Here we collect 8 single layers and their density of states near the Fermi level and energy above the bulk. Every value was calculated with r2SCAN+D3(BJ), using VASP 6.6.1.

| crystal | DOS within 0.2 eV of the Fermi level (states/eV per atom) | energy above the bulk (J/m²) |
|---|---|---|
| GaSbTeSe2 | 0.09 | 0.33 |
| HfSnTe2S2 | 0.13 | 0.31 |
| HfSnSe4 | 0.15 | 0.30 |
| NbW3S8 | 0.29 | 0.50 |
| TaMoS4 | 0.40 | 0.47 |
| TaSnS4 | 0.42 | 0.34 |
| TiNbSe | 0.57 | 0.69 |
| PdPtTeS | 0.59 | 0.83 |

There is a rough trend that the density of states near the Fermi level is higher where the energy above the bulk is higher. The trend breaks for GaSbTeSe2 and HfSnSe4. GaSbTeSe2 has an energy above the bulk of 0.33 J/m² and HfSnSe4 one of 0.30 J/m², yet the density of states near the Fermi level is 0.09 states/eV per atom for GaSbTeSe2 and 0.15 states/eV per atom for HfSnSe4, so lower for GaSbTeSe2. Of all crystals in the table, PdPtTeS has the highest energy above the bulk (0.83 J/m²) and HfSnSe4 the lowest energy above the bulk (0.30 J/m²). Looking at the 3 crystals that contain tin, their energy above the bulk averages 0.32 J/m². The other crystals average 0.56 J/m².